This memo covers 17 crystals of space group Cmmm. For each, Debye temperature, mean nearest-neighbour distance and Young's modulus were calculated with PET-OMat-S, using UPET.

| crystal | elastic Debye temperature (K) | mean nearest-neighbour distance (Å) | Young's modulus (GPa) |
|---|---|---|---|
| Al3Sn | 288 | 3.0172 | 61 |
| MnAu5 | 148 | 2.8626 | 61 |
| TiNb | 252 | 2.8292 | 70 |
| TiNbMo2 | 294 | 2.7154 | 116 |
| TaNbAl10Pt4 | 325 | 2.6305 | 139 |
| YOs2ReSi2 | 313 | 2.5797 | 183 |
| Al4CuAg | 369 | 2.5565 | 94 |
| YRh2ReSi2 | 420 | 2.5536 | 239 |
| MnFe6Pt | 375 | 2.4675 | 176 |
| Ta3BeGa | 350 | 2.4606 | 235 |
| MnFe7 | 464 | 2.4428 | 204 |
| Cd2Co2N | 238 | 2.1670 | 68 |
| SrCo2O3 | 463 | 2.0191 | 139 |
| NaCoF4 | 382 | 1.9660 | 63 |
| Ta2NiO6 | 463 | 1.9643 | 212 |
| MnSnO4 | 535 | 1.9571 | 199 |
| Mn2Co2N | 514 | 1.8994 | 228 |

The mean nearest-neighbour distance of Al3Sn is the largest in the set (3.0172 Å). The mean nearest-neighbour distance of Mn2Co2N is the smallest (1.8994 Å). Crystals with a higher Debye temperature mostly have a smaller mean nearest-neighbour distance. The trend fails for TaNbAl10Pt4 and Cd2Co2N. Of the two, TaNbAl10Pt4 has the higher Debye temperature, at 325 K against 238 K. Yet its mean nearest-neighbour distance of 2.6305 Å is larger than the 2.1670 Å of Cd2Co2N. With 375 K and 382 K, MnFe6Pt and NaCoF4 match in Debye temperature. In mean nearest-neighbour distance they differ, at 2.4675 Å and 1.9660 Å.

Some of these crystals exist only on paper. Calculations like these do not show which ones can be made.